Crystals that contain indium, with calculated mean nearest-neighbour distance, formation energy and band gap

Below are 8 crystals that contain indium. For each, the table gives mean nearest-neighbour distance, formation energy and band gap as calculated with LAK in VASP.

| crystal | structure | mean nearest-neighbour distance (Å) | formation energy (eV/atom) | band gap (eV) |
|---|---|---|---|---|
| ScAl2InO6 | R3 | 1.9297 | -3.0782 | 4.3 |
| InAlN2 | P4/mmm | 2.2146 | -0.3295 | 1.9 |
| Al2InN3 | P3m1 | 1.9255 | -0.9852 | 1.8 |
| GaIn3N4 | R-3m | 2.2807 | 0.0361 | 0.9 |
| InBP2 | R3m | 2.1453 | 0.0662 | 0.6 |
| AlInSbAs | R3m | 2.5905 | -0.3778 | 0.5 |
| Li3In2 | R-3m | 2.8571 | -0.3399 | 0.0 |
| InAuTe2 | I-42d | 2.8198 | -0.3795 | 0.0 |

The largest mean nearest-neighbour distance is that of Li3In2, at 2.8571 Å. The smallest mean nearest-neighbour distance is that of Al2InN3, at 1.9255 Å. A larger band gap mostly goes with a smaller mean nearest-neighbour distance in this table. An example that breaks the trend is ScAl2InO6, whose band gap of 4.3 eV is larger than the 1.8 eV of Al2InN3, but whose mean nearest-neighbour distance of 1.9297 Å is larger than the 1.9255 Å of Al2InN3.